**Values of work function and density of states near the Fermi level obtained for films with (100) faces**

This section records the work function and density of states near the Fermi level calculated for 16 films with (100) faces. All values came from PBEsol calculations carried out in CP2K. Relaxation of the crystal structures had been carried out beforehand with PBE.

\begin{tabular}{lrrrr}
\hline
crystal & crystal structure & film & work function (eV) & DOS within 0.2 eV of the Fermi level (states/eV per atom) \\
\hline
NbMo(100) & Cmmm & 4.8 Å & 3.5 & 1.4 \\
Hf4CdPt(100) & C2/m & 11.5 Å & 4.2 & 1.2 \\
IrO2(100) & rutile & 4.5 Å & 6.1 & 1.0 \\
CoPtW2P2(100) & Pmn2\_1 & 5.9 Å & 5.1 & 0.9 \\
TiTaS2(100) & Imm2 & 8.2 Å & 3.9 & 0.8 \\
Ru2SbP(100) & Pmn2\_1 & 7.9 Å & 4.8 & 0.8 \\
Mo2SiGe(100) & P2\_1 & 4.9 Å & 4.3 & 0.7 \\
Nb2TeC(100) & Imm2 & 4.8 Å & 4.0 & 0.6 \\
WAs2(100) & C2/m & 4.0 Å & 4.6 & 0.6 \\
NiPtSi2(100) & Pmn2\_1 & 3.5 Å & 4.6 & 0.5 \\
Zr3Ti2N5(100) & C2/m & 7.1 Å & 2.9 & 0.5 \\
TaMnSi4(100) & C2/m & 11.7 Å & 4.8 & 0.5 \\
LiTiO2(100) & I4\_1/amd & 10.2 Å & 2.4 & 0.4 \\
Cu5Pd(100) & C2/m & 12.7 Å & 4.9 & 0.4 \\
CuAg2Sn(100) & Pmn2\_1 & 7.1 Å & 4.6 & 0.3 \\
MnCrB8(100) & C2/m & 10.8 Å & 5.6 & 0.2 \\
\hline
\end{tabular}

Across these crystals, the density of states near the Fermi level varied without any evident pattern with respect to the work function. The density of states near the Fermi level ranged from 0.2 states/eV per atom for MnCrB8(100) to 1.4 states/eV per atom for NbMo(100).